**Calculated maximum gap near the Fermi level, distance to the site's neighbours and change in volume per atom of point defects in crystals that contain carbon**

For 6 point defects in crystals that contain carbon, the maximum gap near the Fermi level, distance to the site's neighbours and change in volume per atom were calculated with tblite at the GFN1-xTB level and are given in the table.

```
crystal	crystal structure	defect	max. gap near the Fermi level (eV)	mean distance to neighbours (Å)	change in volume (%)
GeC	P3m1	B-doped, cell of 40 atoms	2.67	2.0491	1.0
Si7SnC8	Cm	Sb-doped, cell of 32 atoms	1.81	2.1277	1.4
SiC	P6_3mc	25% N, −1.5% biaxial strain in the (0001) plane	1.65	1.9574	1.4
Si5SnC6	Pm	Ga-doped, cell of 24 atoms	1.65	2.0816	1.6
Si4SnC5	P3m1	As-doped, cell of 40 atoms	1.20	2.2822	3.5
C	diamond	As-doped, +0.5% biaxial strain in the (111) plane, cell of 32 atoms	3.26	1.8107	5.1
```

Of all crystals in the table, As-doped C has the largest change in volume per atom, at 5.1 %. B-doped GeC has the smallest, at 1.0 %. The values show no clear connection between maximum gap near the Fermi level and change in volume per atom.